**Results for crystals of space group Pmm2 that contain nitrogen: density and volume per atom**

This table holds density and volume per atom for 9 crystals of space group Pmm2 that contain nitrogen. The values come from r2SCAN calculations run in VASP 6.6.1. The mean atomic mass is fixed by the chemical formula rather than computed.

| crystal | mean atomic mass (u) | density (g/cm³) | volume per atom (Å³) |
|---|---|---|---|
| Al3Ga3As2N4 | 41 | 4.854 | 14.1 |
| YScAlInN4 | 41 | 5.731 | 12.0 |
| Zr2HfVN4 | 58 | 8.529 | 11.4 |
| Sc2GaInN4 | 41 | 6.060 | 11.3 |
| TaNb3CN3 | 64 | 9.812 | 10.9 |
| TaNb7N8 | 59 | 9.188 | 10.7 |
| TaWCN | 98 | 15.229 | 10.7 |
| TiWN2 | 65 | 10.911 | 9.9 |
| HfTiV2N4 | 48 | 8.213 | 9.7 |

- There is a tendency for the density to be lower in crystals whose volume per atom is larger.
- TaNb3CN3 and HfTiV2N4 go against this. The volume per atom is 10.9 Å³ for TaNb3CN3 and 9.7 Å³ for HfTiV2N4, while the density is 9.812 g/cm³ for TaNb3CN3 and 8.213 g/cm³ for HfTiV2N4, so TaNb3CN3 has the higher density despite its larger volume per atom.
- For TaNb3CN3 the mean atomic mass is 64 u, and for HfTiV2N4 it is 48 u. This is why TaNb3CN3 ends up denser, even with the larger volume per atom.
- No crystal here exceeds the volume per atom of Al3Ga3As2N4, which is 14.1 Å³, and none falls below that of HfTiV2N4, which is 9.7 Å³.